**Calculated band gaps of crystals of space group R-3 that contain oxygen**

Using PBEsol as implemented in GPAW, we computed the band gaps of 8 crystals of space group R-3 that contain oxygen. The table below summarizes these values. Before these calculations, the structures had been relaxed with PBE. Unlike the other columns, the mean atomic mass comes from the formula rather than from the calculations.

```
crystal,band gap (eV),mean atomic mass (u)
MgTiO3,3.5,24.0
KSbO3,2.6,41.8
NaSbO3,2.6,38.5
BaTiB2O6,2.5,30.3
Tl6TeO6,1.5,111.5
MoPbH2O6,0.9,40.1
W3MoO12,0.2,52.5
AgSbO3,0.0,55.5
```

There is a broad tendency for the mean atomic mass to be lower in crystals whose band gap is larger. The trend does not hold for Tl6TeO6 and W3MoO12. Although the band gap of Tl6TeO6, 1.5 eV, is larger than that of W3MoO12, 0.2 eV, its mean atomic mass is higher, at 111.5 u against 52.5 u.

Calculations with PBEsol generally underestimate band gaps compared with measured ones.